Using VASP at the r2SCAN+rVV10 level, we computed the band gap and electron affinity of 9 films with (010) faces. The table collects these results. The structures used here were not relaxed with the same method: they had been relaxed with PBE beforehand.

| crystal | crystal structure | film | band gap (eV) | electron affinity (eV) |
|---|---|---|---|---|
| B2AsN(010) | C2/m | 5.2 Å | 0.4 | 5.09 |
| AlIn3P4(010) | Cm | 8.3 Å | 1.7 | 3.94 |
| SnSiO4(010) | Cmmm | 9.8 Å | 1.7 | 5.68 |
| LiInSe2(010) | Pna2_1 | 12.8 Å | 2.2 | 4.18 |
| Zn4SeS3(010) | Cm | 7.8 Å | 2.7 | 3.56 |
| MgSiP2(010) | Pna2_1 | 8.1 Å | 1.8 | 4.02 |
| LiPbIO(010) | C2/m | 6.1 Å | 3.2 | 2.70 |
| BaAg2SnSe4(010) | I222 | 7.7 Å | 1.8 | 4.09 |
| Al4SbAsP2(010) | Cm | 4.1 Å | 2.3 | 3.67 |

Crystals with a larger band gap mostly have a smaller electron affinity, although this is a tendency rather than a strict rule. LiInSe2(010) and AlIn3P4(010) go against this. The band gap is larger for LiInSe2(010) (2.2 eV) than for AlIn3P4(010) (1.7 eV), whereas the electron affinity of LiInSe2(010), 4.18 eV, is larger than that of AlIn3P4(010), 3.94 eV.